For this report I calculated the estimated Vickers hardness, elastic constant C12 and longitudinal speed of sound of 10 crystals that contain indium, using LDA in SIESTA, and the results are gathered in the table below.

```
crystal           estimated Vickers hardness (GPa)  C12 (GPa)  longitudinal speed of sound (km/s)
Al2InAs3 (I-4m2)                               5.6       31.4                                5.15
GaInSb2 (P3m1)                                 3.8       34.8                                3.81
GaInSb2 (R3m)                                  3.8       32.9                                3.82
Ga2InSb3 (P3m1)                                3.9       33.0                                3.87
GaInP2 (P-4m2)                                 6.4       31.6                                5.40
GaInAsN (P3m1)                                 6.1       73.2                                4.95
Al2InSb3 (I-4m2)                               4.2       24.4                                4.32
InAlSb2 (P3m1)                                 4.0       34.6                                4.14
AlIn2P3 (I-4m2)                                5.7       34.2                                5.50
AlIn2N3 (I-4m2)                                9.9       66.5                                6.30
```

In most cases a higher longitudinal speed of sound goes with a higher estimated Vickers hardness. Al2InAs3 goes against this. Its longitudinal speed of sound is higher than that of GaInAsN (5.15 km/s against 4.95 km/s), yet its estimated Vickers hardness is lower (5.6 GPa against 6.1 GPa). The longitudinal speed of sound ranges from 3.81 km/s for GaInSb2 (P3m1) up to 6.30 km/s for AlIn2N3.